Crystals that contain bismuth, minimum direct gaps

I calculated the minimum direct gaps of 15 crystals that contain bismuth with HSEsol in VASP, and the table below lists the results. The geometries come from an earlier relaxation with r2SCAN. The mean atomic mass is determined by the formula and is not a computed result. These results say nothing about whether each crystal can actually be made, and some exist only on paper.

```json
[
  {"crystal": "Ge2Bi2Te4Se (Cm)", "mean atomic mass (u)": 128, "minimum direct gap (eV)": 0.38},
  {"crystal": "Ge2BiSbTe5 (Cm)", "mean atomic mass (u)": 124, "minimum direct gap (eV)": 0.38},
  {"crystal": "YNiBi (half-Heusler)", "mean atomic mass (u)": 119, "minimum direct gap (eV)": 1.15},
  {"crystal": "Rb3Bi (Fm-3m)", "mean atomic mass (u)": 116, "minimum direct gap (eV)": 0.60},
  {"crystal": "BiSbSe3 (R3m)", "mean atomic mass (u)": 114, "minimum direct gap (eV)": 0.58},
  {"crystal": "CuBiSe2 (R-3m)", "mean atomic mass (u)": 108, "minimum direct gap (eV)": 0.97},
  {"crystal": "BiBrO (Pnma)", "mean atomic mass (u)": 102, "minimum direct gap (eV)": 3.75},
  {"crystal": "TaPb2BiO6 (Pmm2)", "mean atomic mass (u)": 90, "minimum direct gap (eV)": 2.52},
  {"crystal": "Al2BiSe4 (P4/nnc)", "mean atomic mass (u)": 83, "minimum direct gap (eV)": 3.01},
  {"crystal": "CaMgBiF (P4/nmm)", "mean atomic mass (u)": 73, "minimum direct gap (eV)": 1.29},
  {"crystal": "Ca3BiN (Pm-3m)", "mean atomic mass (u)": 69, "minimum direct gap (eV)": 1.02},
  {"crystal": "La2ScBiO6 (Fm-3m)", "mean atomic mass (u)": 63, "minimum direct gap (eV)": 1.93},
  {"crystal": "BiVO4 (I4_1/amd)", "mean atomic mass (u)": 54, "minimum direct gap (eV)": 3.68},
  {"crystal": "KZr2BiO6 (I-42m)", "mean atomic mass (u)": 53, "minimum direct gap (eV)": 3.50},
  {"crystal": "NaTi2BiO6 (R3)", "mean atomic mass (u)": 42, "minimum direct gap (eV)": 3.99}
]
```

I note that BiBrO and BiVO4 share nearly the same minimum direct gap (3.75 eV, 3.68 eV) but differ clearly in mean atomic mass (102 u, 54 u). I see the minimum direct gap and the mean atomic mass moving in opposite directions in most cases: a crystal with a larger minimum direct gap usually has a lower mean atomic mass. BiBrO does not fit this: its minimum direct gap is larger than that of La2ScBiO6 (3.75 eV against 1.93 eV), yet its mean atomic mass is higher (102 u against 63 u). I get a mean minimum direct gap of 3.23 eV for the 6 crystals that contain oxygen and 1.04 eV for the remaining ones.